**Crystals of three elements: calculated degree of spin polarisation near the Fermi level, density of states near the Fermi level and net spin moment per atom**

Using Quantum ESPRESSO with revPBE, we calculated the degree of spin polarisation near the Fermi level, density of states near the Fermi level and net spin moment per atom of 9 crystals of three elements, and the results are collected in the table. Relaxation of the structures had been done with PBE ahead of these runs. Mean atomic mass is not a calculated result but follows from the chemical formula.

```
crystal         structure  mean atomic mass (u)  degree of spin polarisation (%)  DOS within 0.2 eV of the Fermi level (states/eV per atom)  net moment per atom (μB)
CrAlNi6            P4/mmm                  53.9                             63.0                                                        1.2                       0.2
AlCoNi       half-Heusler                  48.2                             67.1                                                        1.5                       0.4
VCo2Sn            Heusler                  71.9                             83.8                                                        1.0                       0.7
FePbO2             P4/mmm                  73.8                             73.3                                                        0.6                       0.8
AlCo6Mo             P-6m2                  59.6                             66.0                                                        1.1                       0.6
Co2NiRh              Pmm2                  69.9                             46.2                                                        1.0                       1.3
AlNi6Ru            P4/mmm                  60.0                             24.3                                                        1.0                       0.5
Co4AgRh               P-6                  74.4                             67.1                                                        0.8                       1.3
LaFeO3   cubic perovskite                  48.6                             52.0                                                        0.4                       0.7
```

Mean net spin moment per atom: 0.4 μB for the 4 crystals that contain aluminium, 1.0 μB for the others. As a rule, though not always, the entries with a larger net spin moment per atom also show a higher mean atomic mass. LaFeO3 and AlNi6Ru run against this tendency: LaFeO3 has the larger net spin moment per atom of the two (0.7 μB against 0.5 μB), yet its mean atomic mass is lower (48.6 u against 60.0 u).